# Volume per atom and density of crystals that contain rhenium: calculated values

Using the unnamed code with PBEsol, I calculated the volume per atom and density of 12 crystals that contain rhenium, and these are the values. The mean atomic mass is not a calculated result but follows from the formula.

| crystal | mean atomic mass (u) | volume per atom (Å³) | density (g/cm³) |
|---|---|---|---|
| Ga7ReAs8 (P1) | 80 | 22.59 | 5.9 |
| NaReO3 (cubic perovskite) | 51 | 11.30 | 7.6 |
| ReSb (zinc blende) | 154 | 26.34 | 9.7 |
| ReP (zinc blende) | 109 | 18.18 | 9.9 |
| ReP2 (CdI2 type) | 83 | 13.67 | 10.0 |
| LaReN3 (cubic perovskite) | 73 | 12.06 | 10.1 |
| BaRe (CsCl type) | 162 | 23.63 | 11.4 |
| Be2Re (P6_3/mmc) | 68 | 9.65 | 11.7 |
| LaRe (CsCl type) | 163 | 21.83 | 12.4 |
| ReB2 (P6_3/mmc) | 69 | 8.99 | 12.8 |
| MgRe3 (Fm-3m) | 146 | 14.65 | 16.5 |
| EuRe3 (Cu3Au type) | 178 | 16.78 | 17.6 |

- Broadly, the mean atomic mass rises with the volume per atom across the table, though not in every case.
- Ga7ReAs8 and MgRe3 go against this. Ga7ReAs8 has the larger volume per atom of the two (22.59 Å³ against 14.65 Å³), but its mean atomic mass of 80 u is lower than the 146 u of MgRe3.
- ReSb and EuRe3 are a further exception: ReSb has the larger volume per atom (26.34 Å³ against 16.78 Å³), yet its mean atomic mass is lower than that of EuRe3 (154 u against 178 u).
- At the top of the range in volume per atom is ReSb with 26.34 Å³, at the bottom ReB2 with 8.99 Å³.